### Calculated work function and density of states near the Fermi level for films with (010) faces

Here are 11 films with (010) faces with their work function and density of states near the Fermi level. These values come from PBEsol calculations run in GPAW with local orbitals.

| crystal | crystal structure | film | work function (eV) | DOS within 0.2 eV of the Fermi level (states/eV per atom) |
|---|---|---|---|---|
| In2TlPb3(010) | – | 10 Å, Tl at the surface | 3.74 | 0.502 |
| PbBi(010) | P2_1/m | 9.0 Å | 3.88 | 0.416 |
| Co2P(010) | Pnma | 3.5 Å | 4.30 | 1.761 |
| Co5Ir(010) | Cmmm | 5.3 Å | 4.33 | 1.784 |
| TaW2Si4Ge2(010) | Cm | 6.9 Å | 4.38 | 0.682 |
| FeCoB2(010) | Pmc2_1 | 7.8 Å | 4.57 | 0.785 |
| Nb2AsP(010) | Imm2 | 6.8 Å | 4.66 | 0.663 |
| Ta2AsP(010) | Imm2 | 8.5 Å | 4.77 | 0.645 |
| Pt2SiGe(010) | P2_1/m | 5.5 Å | 4.87 | 0.448 |
| Ta2WMo(010) | Immm | 6.9 Å | 4.89 | 0.908 |
| IrRuO4(010) | – | 10 Å, O at the surface | 5.93 | 0.556 |

In this set, IrRuO4(010) has the largest work function, 5.93 eV, and In2TlPb3(010) the smallest, 3.74 eV. Sorting by density of states near the Fermi level doesn't put the work function values in any recognisable order for this table.